A comparison of band gaps across crystals of space group Cc

For this report I calculated the band gaps of 9 crystals of space group Cc, using r2SCAN in the unnamed plane-wave code, and the results are gathered in the table below. Before these calculations, the structures were relaxed using a different method, PBE. The column for mean atomic mass follows from the formula alone and did not need any calculation.

| crystal | mean atomic mass (u) | band gap (eV) |
|---|---|---|
| Nb4AsP3 | 67.4 | 0.000 |
| Li2VO3 | 18.8 | 0.000 |
| NiPtSi2 | 77.5 | 0.000 |
| FeCoB2 | 34.1 | 0.000 |
| Li2GeSe2S | 46.1 | 2.041 |
| Li2GeS3 | 30.4 | 2.752 |
| Lu4NbInO10 | 66.7 | 3.344 |
| Lu4NbGaO10 | 63.9 | 3.858 |
| Lu4NbAlO10 | 61.2 | 3.945 |

For Lu4NbAlO10 3.945 eV, Lu4NbGaO10 3.858 eV, Lu4NbInO10 3.344 eV, where one element moves down a group, each step gives a lower value of the band gap. I could not find a clear connection between the mean atomic mass and the band gap in these results. If the table is split into the 3 crystals that contain lutetium and the remainder, the mean band gap is 3.716 eV for the first group and 0.799 eV for the second. With nearly equal mean atomic mass, 67.4 u for Nb4AsP3 and 66.7 u for Lu4NbInO10, the two crystals still have a clearly different band gap, 0.000 eV and 3.344 eV.